**Computed minimum optical phonon frequency, volume per atom, formation energy and Young's modulus of crystals that contain scandium**

This entry collects the minimum optical phonon frequency, volume per atom, formation energy and Young's modulus of 11 crystals that contain scandium. All values come from PET-OMat-S calculations run in UPET 0.3.1.

```
crystal     structure  min. optical phonon at Γ (cm⁻¹)  volume per atom (Å³)  formation energy (eV/atom)  Young's modulus (GPa)
ScAlAs2           R3m                            47.40                  26.1                     -0.6202                  41.75
MgSc4CdSe8      F-43m                            63.84                  25.8                     -1.4795                  54.06
Sc3InB          Pm-3m                           117.46                  20.6                     -0.3942                 117.29
ScTaGe2Te2       P4mm                            87.79                  21.1                     -0.5216                 131.83
Sc3BBi          Pm-3m                           104.85                  20.6                     -0.5558                 147.43
MgScGaSnN4         Pm                           100.70                  13.8                     -0.6951                 153.59
ScTaMnCo         P4mm                           105.35                  14.8                     -0.2308                 183.02
ScInCo6N2      P4/mmm                            95.19                  11.4                     -0.1923                 209.57
YScInN3          P3m1                            99.09                  13.1                     -1.1329                 231.63
Sc2AlInN4        C2/m                           143.12                  11.1                     -1.1338                 280.71
Sc3GaN4          Pmmm                            60.37                  11.2                     -1.4513                 310.83
```

The highest Young's modulus in the set belongs to Sc3GaN4 (310.83 GPa), and the lowest belongs to ScAlAs2 (41.75 GPa). The volume per atom and the Young's modulus largely move against each other, and a lower Young's modulus is found mostly among the crystals whose volume per atom is larger. Compare ScTaGe2Te2 with Sc3InB. The former has the larger volume per atom, 21.1 Å³ against 20.6 Å³, but its Young's modulus is higher, 131.83 GPa against 117.29 GPa. A mean Young's modulus of 237.27 GPa is found for the 5 crystals that contain nitrogen, compared with 112.56 GPa for all other entries.

These results say nothing about whether each crystal can be made, and some of the structures exist only on paper.